For 10 crystals that contain germanium, the density and mean nearest-neighbour distance given below were computed with Quantum ESPRESSO at the PBEsol level. The mean atomic mass is fixed by the chemical formula and therefore does not depend on the calculations.

```
crystal     structure  mean atomic mass (u)  density (g/cm³)  mean nearest-neighbour distance (Å)
SiGe2CN4O2         P1                  27.3            4.106                                 1.58
Ge3N4           I-43d                  39.1            5.753                                 1.85
W2SiGeO8         Cmm2                  49.7            8.416                                 1.85
ZnCo4Ge3           R3                  64.9            9.085                                 2.34
Co3NiGe4           R3                  65.8            9.055                                 2.37
ZrHfSi2Ge2         C2                  78.5            7.810                                 2.67
RuGe2        fluorite                  82.1            8.134                                 2.54
GeSnSe4        P2_1/c                  84.5            5.449                                 2.56
RhGe            P2_13                  87.8           10.239                                 2.46
SiGe4Pb3         P3m1                 117.5            6.803                                 2.57
```

No consistent trend connects the density with the mean atomic mass in the present data. The density ranges from 4.106 g/cm³ for SiGe2CN4O2 to 10.239 g/cm³ for RhGe.